We calculated the density and maximum atomic spin moment of 10 crystals of space group R-3 that contain oxygen with PBE, running the calculations in VASP. The table gathers the results.

```
crystal	density (g/cm³)	max. spin moment of an atom (μB)
MnGeO3	5.4	4.398
AlFeBi2O6	8.3	3.978
Ce2AlGaO6	6.8	0.974
CoNiC2O6	4.2	2.568
FeNiSi2O6	4.1	3.713
Sr2LaFeO6	5.4	2.433
MgRuO3	5.3	1.514
La2GaFeO6	6.7	3.961
La2ZnMoO6	6.8	1.512
Li2IrMoO6	6.4	0.571
```

Start by finding the ends of the range. AlFeBi2O6 has the highest density in the table, 8.3 g/cm³, and FeNiSi2O6 has the lowest density, 4.1 g/cm³. If you look for a link between density and maximum atomic spin moment here, you will not find a clear one.